The table lists the mean nearest-neighbour distance and surface energy of 18 films with (11-20) faces, calculated with PET-OMAD-S in UPET.

| crystal | crystal structure | film | mean nearest-neighbour distance (Å) | surface energy (J/m²) |
|---|---|---|---|---|
| Zn2CdSe3(11-20) | P3m1 | 4.0 Å | 2.40 | 0.29 |
| LiHfGa(11-20) | P-6m2 | 8.8 Å | 2.59 | 1.33 |
| MgCN2(11-20) | P6_3/mmc | 6.5 Å | 1.44 | 0.72 |
| TaWC(11-20) | P3m1 | 9.2 Å | 2.10 | 3.61 |
| ZrHfN2(11-20) | P-6m2 | 9.5 Å | 2.16 | 2.52 |
| MoN(11-20) | WC type | 8.6 Å | 2.10 | 2.08 |
| Zn4CdSe5(11-20) | R3m | 8.1 Å | 2.41 | 0.35 |
| GaIn2P3(11-20) | P3m1 | 4.1 Å | 2.39 | 0.59 |
| B2PN(11-20) | P3m1 | 8.6 Å | 1.63 | 0.18 |
| ZnSiN2(11-20) | R3m | 7.6 Å | 1.76 | 1.22 |
| AlGa2AsP2(11-20) | P3m1 | 7.8 Å | 2.35 | 0.82 |
| TiSi3C4(11-20) | P3m1 | 4.7 Å | 1.84 | 2.41 |
| LuCuS2(11-20) | P3m1 | 7.6 Å | 2.31 | 0.70 |
| GaCuO2(11-20) | P6_3/mmc | 6.0 Å | 1.85 | 0.99 |
| TiAl(11-20) | WC type | 8.6 Å | 2.69 | 1.66 |
| Al4CuPt(11-20) | R-3m | 6.2 Å | 2.46 | 1.43 |
| RuMoN2(11-20) | P6_3/mmc | 5.8 Å | 2.02 | 2.03 |
| ZrTaC2(11-20) | R-3m | 9.6 Å | 2.16 | 3.57 |

The surface energy does not follow the mean nearest-neighbour distance in any clear way here. The surface energy of TiSi3C4(11-20) is 2.41 J/m² and that of GaCuO2(11-20) is 0.99 J/m², although their mean nearest-neighbour distance is nearly the same: 1.84 Å against 1.85 Å.